Formation energy and volume per atom for a set of crystals of three elements

Here are the formation energy and volume per atom I calculated for 13 crystals of three elements, using PBEsol as implemented in VASP.

| crystal | formation energy (eV/atom) | volume per atom (Å³) |
|---|---|---|
| ZrHfO4 (P2_12_12) | −3.580 | 12.2 |
| ErTlSe2 (R-3m) | −1.294 | 27.3 |
| TiTaS4 (Cmmm) | −1.104 | 19.4 |
| BaRh2Ge2 (I4/mmm) | −0.769 | 20.4 |
| B4PN3 (P3m1) | −0.726 | 7.1 |
| Li2CoSe2 (P-4m2) | −0.647 | 18.9 |
| InMo4Se8 (F-43m) | −0.578 | 20.8 |
| ZnHg3Se4 (P3m1) | −0.286 | 27.3 |
| Cd3SnTe4 (Pm-3m) | −0.279 | 27.9 |
| VMoC2 (P3m1) | −0.164 | 9.7 |
| Mn2Fe2N (Cmmm) | −0.123 | 9.8 |
| NbV4Mo (F-43m) | −0.042 | 14.3 |
| Co2IN (P3m1) | 0.273 | 14.3 |

The formation energy ranges from −3.580 eV/atom for ZrHfO4 up to 0.273 eV/atom for Co2IN. Between the formation energy and the volume per atom I can see no clear relation in this table.